# Crystals that contain lutetium and their calculated effective hole mass, maximum zone-centre phonon frequency without LO shift and elastic constant C12

The following table summarises the effective hole mass, maximum zone-centre phonon frequency without LO shift and elastic constant C12 of 6 crystals that contain lutetium, each calculated with r2SCAN as implemented in the unnamed code.

| crystal | structure | hole mass (mₑ) | max. phonon at Γ, no LO shift (cm⁻¹) | C12 (GPa) |
|---|---|---|---|---|
| Lu5Y2GaN8 | P4/mmm | 0.3 | 590.49 | 85.2 |
| Lu2Si3N4O3 | P-42_1m | 1.5 | 1089.52 | 133.5 |
| LuAl3O6 | R3 | 2.5 | 751.89 | 174.7 |
| LuGa2InO6 | P-3m1 | 2.5 | 698.10 | 145.2 |
| LuAlGa2O6 | R3 | 2.7 | 705.50 | 176.3 |
| LuNbSiGeO8 | I-4m2 | 3.8 | 1043.13 | 74.5 |

Among the crystals in the table, LuAlGa2O6 has the highest elastic constant C12 (176.3 GPa) and LuNbSiGeO8 has the lowest elastic constant C12 (74.5 GPa). The maximum zone-centre phonon frequency without LO shift does not follow the elastic constant C12 in any obvious way here.